Computed surface energy and mean nearest-neighbour distance for films with (001) faces

For 11 films with (001) faces, the surface energy and mean nearest-neighbour distance were calculated with SevenNet-l3i5 using SevenNet 0.13.0. The results are tabulated below.

```
crystal        crystal structure    film  surface energy (J/m²)  mean nearest-neighbour distance (Å)
Hf2NbN3(001)                Immm   4.7 Å                    2.6                                2.198
FeB(001)                    Pnma   7.9 Å                    2.6                                1.929
TiNiGe(001)                 Pnma   7.1 Å                    1.9                                2.440
MgHf2O5(001)                Cmcm  15.5 Å                    1.6                                1.988
HfTa2Ge6(001)               C222  20.5 Å                    1.5                                2.688
HfO2(001)                 P2_1/c  13.2 Å                    1.3                                2.029
NiWO4(001)                  P2/c   9.9 Å                    1.1                                1.874
ScN(001)               rock salt  18.1 Å                    1.1                                2.227
TaNO(001)                   C2/m  19.2 Å                    1.1                                1.948
CdO(001)               rock salt  11.7 Å                    0.5                                2.374
MgCuAs(001)               P4/nmm   6.3 Å                    0.5                                2.685
```

The surface energy of HfTa2Ge6(001) (1.5 J/m²) differed clearly from that of MgCuAs(001) (0.5 J/m²), even though their mean nearest-neighbour distance was nearly equal (2.688 Å and 2.685 Å). In this table, knowing the mean nearest-neighbour distance of a crystal said little about its surface energy.